Density, formation energy and volume per atom across crystals that contain oxygen

The table holds calculated density, formation energy and volume per atom for 10 crystals that contain oxygen. All runs used MACE-MPA-0 in MACE 0.3.16.

| crystal | density (g/cm³) | formation energy (eV/atom) | volume per atom (Å³) |
|---|---|---|---|
| CO2 (C222_1) | 2.928 | -0.9271 | 8.3 |
| HfTa3Se5O3 (Pmm2) | 8.053 | -1.4640 | 20.0 |
| SnO2 (Pbca) | 6.378 | -1.7704 | 13.1 |
| LuGaAg2O4 (P1) | 7.705 | -1.8865 | 14.1 |
| Mg3CuO4 (Pm-3m) | 4.338 | -2.2868 | 9.6 |
| Sr2NbInO6 (Fm-3m) | 5.592 | -2.6862 | 14.2 |
| HfSnO4 (P2_12_12) | 8.082 | -2.7334 | 12.4 |
| Zr2HfTiSi4O16 (C2) | 5.439 | -3.1284 | 9.9 |
| YAl3O6 (Pm) | 3.898 | -3.1522 | 11.3 |
| BaCaTi2O6 (Pm) | 4.831 | -3.2233 | 12.7 |

- I find the highest formation energy for CO2 (-0.9271 eV/atom) and the lowest for BaCaTi2O6 (-3.2233 eV/atom).
- Across this table, knowing the density says little about the formation energy.
- The density hardly differs between HfTa3Se5O3 (8.053 g/cm³) and HfSnO4 (8.082 g/cm³), while the formation energy does, at -1.4640 eV/atom against -2.7334 eV/atom.